I computed distance to the site's neighbours and change in volume per atom for 17 point defects in crystals that contain oxygen with PET-OMat-S, using UPET 0.3.1. The results are in the table.

| crystal | crystal structure | defect | mean distance to neighbours (Å) | change in volume (%) |
|---|---|---|---|---|
| TaGaO4 | P2/c | P-doped, cell of 24 atoms | 2.17 | 7.13 |
| Mg2SiO4 | Cmc2_1 | Sb-doped, cell of 42 atoms | 2.11 | 5.25 |
| PbTiO3 | P4mm | Ge-doped, cell of 30 atoms | 2.45 | 5.19 |
| BPO4 | I-4 | Sn-doped, cell of 48 atoms | 1.96 | 4.86 |
| LuVO4 | I4_1/a | La-doped, cell of 24 atoms | 2.47 | 4.58 |
| CuO | P4_2/mmc | 12.5% Ag | 2.18 | 4.41 |
| MgZnO2 | P3m1 | P-doped, cell of 36 atoms | 2.35 | 4.05 |
| LiAsO3 | R-3 | 12.5% Sn | 2.07 | 3.65 |
| MgZn2O3 | Cm | 8.33% In | 2.11 | 2.39 |
| Si3GeO8 | Immm | Fe-doped, cell of 36 atoms | 1.94 | 2.35 |
| BeCu3O4 | P3m1 | 25% N | 1.89 | 2.17 |
| LiCuPO4 | P-1 | N-doped, cell of 28 atoms | 1.66 | 1.49 |
| Rb3AuO2 | R-3c | Zn-doped, cell of 24 atoms | 1.79 | 1.39 |
| V2AlO4 | Imma | Mn-doped, cell of 28 atoms | 2.15 | 0.53 |
| Ti3NiO6 | R3 | Co-doped, cell of 40 atoms | 2.12 | −0.31 |
| Ba2TaBiO6 | R-3 | Sn-doped, cell of 40 atoms | 2.19 | −2.38 |
| ZrHfTi2O8 | Pm | P-doped, cell of 24 atoms | 2.52 | −6.80 |

The distance to the site's neighbours and the change in volume per atom show no clear connection here. P-doped TaGaO4 and Mn-doped V2AlO4 have nearly the same distance to the site's neighbours, 2.17 Å and 2.15 Å, but clearly different changes in volume per atom: 7.13 % and 0.53 %.